Below are calculated electron affinity, band gap and ionisation energy for 17 films that contain selenium. The calculations used HSE06@PBE and ran in GPAW. The crystal structures were relaxed beforehand with a different method, PBE.

| crystal | crystal structure | film | electron affinity (eV) | band gap (eV) | ionisation energy (eV) |
|---|---|---|---|---|---|
| Mg2SeS(11-20) | R3m | 6.2 Å | 2.96 | 3.7 | 6.6 |
| AgSbTeSe(11-20) | P3m1 | 4.2 Å | 3.16 | 2.4 | 5.5 |
| MgZn2SeS2(100) | I-4m2 | 6.0 Å | 3.33 | 3.2 | 6.5 |
| MgCdSe2(11-20) | P3m1 | 4.3 Å | 3.38 | 3.4 | 6.8 |
| Zn4TeSeS2(010) | Cm | 8.1 Å | 3.43 | 3.0 | 6.4 |
| Pb3SeS2(100) | Imm2 | 8.6 Å | 3.43 | 1.8 | 5.2 |
| MgZnSe2(11-20) | P3m1 | 8.3 Å | 3.45 | 3.2 | 6.6 |
| Pb2SeS(110) | P4mm | 15.3 Å | 3.58 | 1.2 | 4.8 |
| GaInTeSe(100) | C2 | 4.2 Å | 3.76 | 1.9 | 5.7 |
| GeSnTeSe(11-20) | R3m | 6.4 Å | 4.05 | 0.9 | 5.0 |
| Cd3TeSeS(010) | Imm2 | 11.1 Å | 4.18 | 1.7 | 5.9 |
| CdSe(110) | zinc blende | 8.8 Å | 4.23 | 2.1 | 6.3 |
| MgHg2SeS2(11-20) | P3m1 | 6.4 Å | 4.24 | 2.1 | 6.4 |
| In2Se3(110) | Imm2 | 7.7 Å | 4.34 | 2.3 | 6.6 |
| Te5Se(100) | P2 | 11.6 Å | 4.58 | 0.7 | 5.3 |
| In2CdSe4(101) | I-42m | 15.9 Å | 4.79 | 1.6 | 6.4 |
| SnSe2(110) | I-42d | 17.8 Å | 4.79 | 2.0 | 6.8 |

Mg2SeS(11-20) has the largest band gap in the table, at 3.7 eV. Te5Se(100) has the smallest, at 0.7 eV. As a rule, the ionisation energy goes up with the band gap. It is a tendency, not a law. The tendency does not hold for AgSbTeSe(11-20) and In2CdSe4(101). With 2.4 eV against 1.6 eV, AgSbTeSe(11-20) has the larger band gap, but with 5.5 eV against 6.4 eV, its ionisation energy is lower. The 5 crystals that contain magnesium have a mean band gap of 3.1 eV. The others average 1.8 eV.